**Calculated band gaps of crystals that contain sodium**

Calculations with PBEsol in SIESTA 5.4.2 gave the band gaps of 9 crystals that contain sodium. The table below shows the results. All structures were first relaxed with r2SCAN. The values were then calculated on these structures. The column for mean atomic mass is taken from the formula of each crystal. It is not a calculated result.

| crystal | mean atomic mass (u) | band gap (eV) |
|---|---|---|
| K2NaAlF6 (Fm-3m) | 24.2 | 7.093 |
| Na3PO4 (Pnma) | 20.5 | 3.881 |
| NaLaZr2O6 (I-42m) | 44.0 | 3.559 |
| NaInSnO4 (Pmc2_1) | 45.8 | 1.598 |
| NaBiO3 (R-3) | 56.0 | 1.245 |
| NaTaN2 (R-3m) | 58.0 | 0.973 |
| NaLiTa2Se6 (Amm2) | 86.6 | 0.910 |
| NaLiSe2 (P-6m2) | 47.0 | 0.250 |
| NaLiSe2 (P-3m1) | 47.0 | 0.241 |

The band gap of K2NaAlF6 is 7.093 eV. This is the largest value in the table. The band gap of NaLiSe2 (P-3m1) is the smallest, at 0.241 eV. The band gap and the mean atomic mass tend to move in opposite directions. A larger band gap usually goes with a lower mean atomic mass. Compare NaTaN2 and NaLiSe2 (P-3m1). The band gap is 0.973 eV for NaTaN2 and 0.241 eV for NaLiSe2 (P-3m1). The mean atomic mass is 58.0 u for NaTaN2 and 47.0 u for NaLiSe2 (P-3m1). So NaTaN2 has the larger band gap but the higher mean atomic mass. The mean band gap is 0.467 eV for the 3 crystals that contain selenium. It is 3.058 eV for the rest.

These calculations do not tell whether each crystal can be made. Some are known only on paper.